Values of Fermi velocity and density of states near the Fermi level in a set of crystals with the hcp structure

We calculated the Fermi velocity and density of states near the Fermi level of 6 crystals with the hcp structure with PBEsol, using GPAW, and list them in the following table. All calculations used structures relaxed beforehand with PBE.

| crystal | mean Fermi velocity (×10⁵ m/s) | DOS within 0.2 eV of the Fermi level (states/eV per atom) |
|---|---|---|
| Zn | 14.725 | 0.193 |
| Nb | 4.583 | 1.421 |
| Os | 7.736 | 0.614 |
| Al | 14.706 | 0.430 |
| Cu | 10.496 | 0.310 |
| Rh | 3.695 | 1.718 |

Zn sits at the bottom of the density of states near the Fermi level range with 0.193 states/eV per atom, and Rh at the top with 1.718 states/eV per atom. In most cases, the higher the Fermi velocity, the lower the density of states near the Fermi level. Al runs against this trend: its Fermi velocity is higher than that of Cu (14.706 ×10⁵ m/s against 10.496 ×10⁵ m/s), yet its density of states near the Fermi level is higher (0.430 states/eV per atom against 0.310 states/eV per atom).